A survey of mean nearest-neighbour distance and work function in films with (001) faces

Listed below are 7 films with (001) faces together with their mean nearest-neighbour distance and work function, as calculated with optB86b-vdW in VASP 6.6.1.

| crystal | crystal structure | film | mean nearest-neighbour distance (Å) | work function (eV) |
|---|---|---|---|---|
| WSi2(001) | I4/mmm | 3.9 Å | 2.54 | 4.657 |
| Cd(001) | – | 11 Å, Cd at the surface | 3.14 | 4.284 |
| Mn2Cd3(001) | – | 11 Å, Mn at the surface | 2.86 | 3.795 |
| Cr2MoB3(001) | – | 9 Å, Mo at the surface | 1.97 | 4.471 |
| CrB(001) | – | 9 Å, Cr at the surface | 1.94 | 4.953 |
| Cr2WB3(001) | – | 9 Å, W at the surface | 1.97 | 4.629 |
| Cd3Ag2(001) | – | 11 Å, Ag at the surface | 2.91 | 4.152 |

In this set, no crystal exceeds Cd(001) in mean nearest-neighbour distance (3.14 Å), and none falls below CrB(001) (1.94 Å). The work function and the mean nearest-neighbour distance broadly run against each other: where the work function is larger, the mean nearest-neighbour distance is usually smaller. A counterexample is provided by Cd(001) and Mn2Cd3(001). With a work function of 4.284 eV, Cd(001) lies above Mn2Cd3(001) at 3.795 eV, but its mean nearest-neighbour distance, at 3.14 Å, is larger than the 2.86 Å found for Mn2Cd3(001). Although WSi2(001) and Cr2WB3(001) share nearly the same work function (4.657 eV versus 4.629 eV), they differ clearly in mean nearest-neighbour distance, at 2.54 Å and 1.97 Å.